Using the unnamed code, the volume per atom and density of the 10 crystals that contain barium collected in this table were computed with PBE.

```
crystal             volume per atom (Å³)  density (g/cm³)
Ba2W3 (Pm-3m)                      26.81            10.23
Ba3Bi2 (P-4m2)                     48.60             5.67
BaHfH6 (Amm2)                      12.16             5.49
Ba3Sn (Cu3Au type)                 43.54             5.06
BaCaTe2 (R-3m)                     37.96             4.73
Ba4Te3 (Pm-3m)                     49.19             4.50
Rb4BaSe3 (I4/mcm)                  36.79             4.04
BaZn2H6 (Fm-3m)                    12.77             3.96
Ba3B2 (Immm)                       39.17             3.68
Ba2H (P3_221)                      42.53             3.59
```

Comparing the density with the volume per atom across the table reveals no systematic trend. To obtain the density in g/cm³, the mean atomic mass in u is divided by the volume per atom in Å³ and the result is multiplied by 1.6605. On average, crystals that contain hydrogen (3 of them) show a volume per atom of 22.49 Å³, and the others one of 40.29 Å³. At the upper end of the range of volume per atom lies Ba4Te3 with 49.19 Å³, and at the lower end BaHfH6 with 12.16 Å³.